Calculated with RPBE in GPAW 26.7.0, the density of states near the Fermi level and work function of 12 films with (001) faces are collected in the table below. The crystal structures had been relaxed with PBE before these calculations.

| crystal | crystal structure | film | DOS within 0.2 eV of the Fermi level (states/eV per atom) | work function (eV) |
|---|---|---|---|---|
| TiN(001) | rock salt | 8.5 Å | 0.571 | 2.58 |
| TiCoSi(001) | Pnma | 10.4 Å | 1.078 | 3.61 |
| Co(001) | – | 12 Å, Co at the surface | 1.196 | 3.68 |
| MgPb(001) | C2/m | 5.4 Å | 0.580 | 3.85 |
| YBi(001) | rock salt | 19.0 Å | 0.122 | 3.88 |
| ZrTa2Si6(001) | C222 | 20.1 Å | 0.383 | 3.99 |
| Al9Ir2(001) | P2_1/c | 8.7 Å | 0.325 | 4.25 |
| WSiGe(001) | Cmcm | 11.6 Å | 0.614 | 4.26 |
| Nb4AlTe8(001) | F-43m | 16.9 Å | 0.529 | 4.71 |
| PtSi(001) | Pnma | 9.0 Å | 0.392 | 4.73 |
| Fe2NiPt3(001) | P2/m | 13.2 Å | 1.002 | 4.95 |
| CuF2(001) | P2_1/c | 11.7 Å | 0.729 | 7.10 |

Work function shows no clear dependence on density of states near the Fermi level here. Work function ranges from 2.58 eV for TiN(001) to 7.10 eV for CuF2(001).